Calculations with PBE in VASP gave the gap between filled and empty levels and change in volume per atom shown here. The table contains 8 point defects in crystals that contain oxygen.

```
crystal,crystal structure,defect,gap between filled and empty levels (eV),change in volume (%)
La2O3,Ia-3,"Zr-doped, cell of 40 atoms",0.000,-2.1
PbTiO3,P4mm,"In-doped, cell of 30 atoms",0.227,-0.3
MgZnGe2O6,R3,"Li-doped, cell of 40 atoms",0.000,-0.3
SiO2,P6_322,"Ge-doped, cell of 36 atoms",5.010,0.6
ScBO3,R-3c,8.33% N,0.981,1.2
Mg2Zn5O7,R3m,"Ag-doped, cell of 42 atoms",0.000,1.3
ZnCdSnO4,Pmc2_1,6.25% N,0.000,1.9
LaYTa2O8,P2,"P-doped, cell of 24 atoms",0.343,3.9
```

These data show no clear dependence of the change in volume per atom on the gap between filled and empty levels.